# Density of states near the Fermi level and distance to the site's neighbours in a set of nickel-doped crystals

Calculations with HSE06, performed in the unnamed plane-wave code, provide the density of states near the Fermi level and distance to the site's neighbours of the 14 nickel-doped crystals tabulated below.

```
crystal      crystal structure                      defect  DOS within 0.4 eV of the Fermi level (states/eV per atom)  mean distance to neighbours (Å)
Rh                         fcc  Ni-doped, cell of 27 atoms                                                      0.999                           2.6603
Ti                         hcp  Ni-doped, cell of 36 atoms                                                      0.697                           2.8438
Rh3W                  P6_3/mmc  Ni-doped, cell of 24 atoms                                                      0.525                           2.6667
PdTe2                CdI2 type  Ni-doped, cell of 27 atoms                                                      0.362                           2.5893
TiAlCu2                Heusler  Ni-doped, cell of 32 atoms                                                      0.304                           2.5615
AlCo                 CsCl type  Ni-doped, cell of 32 atoms                                                      0.286                           2.4495
Al6CoRh2Ru3               Cmmm  Ni-doped, cell of 48 atoms                                                      0.268                           2.5947
Bi                        R-3m  Ni-doped, cell of 32 atoms                                                      0.255                           2.8765
Cu3Ge                 P6_3/mmc  Ni-doped, cell of 24 atoms                                                      0.241                           2.5963
Al3Cu2                   P-3m1  Ni-doped, cell of 30 atoms                                                      0.215                           2.5795
Rh3Se8                     R-3  Ni-doped, cell of 33 atoms                                                      0.206                           2.5315
Pd2Si                    P-62m  Ni-doped, cell of 27 atoms                                                      0.176                           2.3262
Ru2B3                 P6_3/mmc  Ni-doped, cell of 40 atoms                                                      0.170                           2.1235
CoPtO2                    R-3m  Ni-doped, cell of 28 atoms                                                      0.092                           1.9804
```

The density of states near the Fermi level and the distance to the site's neighbours show a broad tendency to go together. Crystals with a higher density of states near the Fermi level mostly also have a larger distance to the site's neighbours. The trend does not hold for all pairs. The density of states near the Fermi level of Ni-doped PdTe2 is higher than that of Ni-doped Bi (0.362 states/eV per atom against 0.255 states/eV per atom), but its distance to the site's neighbours is smaller (2.5893 Å against 2.8765 Å). Taken as a group, the 4 crystals that contain rhodium have a mean density of states near the Fermi level of 0.499 states/eV per atom, against 0.280 states/eV per atom for the rest of the table. The highest density of states near the Fermi level in the table belongs to Ni-doped Rh (0.999 states/eV per atom), whereas the lowest density of states near the Fermi level is found for Ni-doped CoPtO2 (0.092 states/eV per atom).